The band gaps of crystals of space group P-3m1 that contain arsenic

For 9 crystals of space group P-3m1 that contain arsenic, we collect here the band gaps as calculated with PBEsol using FLEUR. The crystal structures had been relaxed beforehand with r2SCAN. The mean atomic mass is included for reference. It follows from the formula and is not an outcome of the calculations. The band gaps here come from PBEsol, which usually gives smaller values than are measured.

```
crystal   mean atomic mass (u)  band gap (eV)
In3AsP2                     80            0.0
SrMg2As2                    57            1.3
MgBe2As2                    38            0.4
Al3AsP2                     36            0.0
CaMg2As2                    48            1.2
BaMg2As2                    67            1.0
SrCa2As2                    64            1.5
Ga3AsP2                     58            0.0
Ti3AsO2                     42            0.0
```

The series CaMg2As2 1.2 eV, SrMg2As2 1.3 eV, BaMg2As2 1.0 eV shows no steady trend in the band gap as one element moves down its group. Within this table, the mean atomic mass and the band gap show no clear relation to each other. With a mean atomic mass of 57 u for SrMg2As2 and 58 u for Ga3AsP2, the two are almost alike in this respect, but their band gap is quite different: 1.3 eV against 0.0 eV. Splitting the table helps here: the 3 crystals that contain phosphorus average 0.0 eV in band gap, the remaining ones 0.9 eV.